### Computed density, Debye temperature and elastic constant C44 for crystals of three elements

For 13 crystals of three elements, the table gives the density, Debye temperature and elastic constant C44 as obtained from MACE-MPA-0 calculations carried out with MACE 0.3.16.

| crystal | density (g/cm³) | elastic Debye temperature (K) | C44 (GPa) |
|---|---|---|---|
| MnCo6Pt (Fm-3m) | 10.569 | 439.6 | 132.02 |
| Sc2PtIr (P4/mmm) | 11.439 | 264.5 | 71.58 |
| YGaN2 (P4/mmm) | 6.042 | 537.4 | 76.25 |
| BaBe3O4 (P-62c) | 4.269 | 593.4 | 47.55 |
| GaInTe2 (P4/mmm) | 6.407 | 188.1 | 15.51 |
| MgCdO2 (P4/mmm) | 5.840 | 479.2 | 69.50 |
| Cs2PtH6 (Fm-3m) | 4.296 | 166.6 | 7.62 |
| Ta3VC2 (P6_3/mmc) | 12.778 | 354.0 | 62.88 |
| MgZn5O6 (P31m) | 5.006 | 412.7 | 36.16 |
| AlGaIr2 (P4/mmm) | 14.356 | 329.6 | 105.57 |
| CoNi3Pd4 (R3m) | 10.238 | 371.2 | 66.12 |
| Ge2TeSe (R3m) | 5.654 | 167.6 | 9.45 |
| Nb6GaPb (Pm-3) | 9.389 | 323.6 | 58.23 |

There is a general tendency in the table for the elastic constant C44 to be higher when the density is higher. Ta3VC2 and YGaN2 show that the rule can fail. The density is higher for Ta3VC2 (12.778 g/cm³) than for YGaN2 (6.042 g/cm³), whereas the elastic constant C44 is lower for Ta3VC2 (62.88 GPa) than for YGaN2 (76.25 GPa). Another case of this kind is Ge2TeSe compared with BaBe3O4. Although the density of Ge2TeSe (5.654 g/cm³) is higher than that of BaBe3O4 (4.269 g/cm³), the elastic constant C44 of Ge2TeSe (9.45 GPa) is lower than that of BaBe3O4 (47.55 GPa). The elastic constant C44 ranges from 7.62 GPa for Cs2PtH6 to 132.02 GPa for MnCo6Pt.